## Calculated lattice parameter a and band gap for crystals with the half-Heusler structure

Here we have 8 crystals with the half-Heusler structure, and for each of them the lattice parameter a and band gap as calculated with LDA. The calculations were run in Quantum ESPRESSO.

```
crystal  a (Å)  band gap (eV)
MgHgSb   6.731           0.00
LiAlSi   5.841           0.00
AlCuRu   5.561           0.00
HfNiSi   5.677           0.75
ZrCoBi   6.091           1.02
HfCoBi   6.044           1.04
LiZnP    5.598           1.08
HfPtSi   5.998           1.37
```

In this set, the lattice parameter a does not follow the band gap in any recognisable way. No crystal in the table exceeds MgHgSb in lattice parameter a, which reaches 6.731 Å there, and none falls below AlCuRu, at 5.561 Å.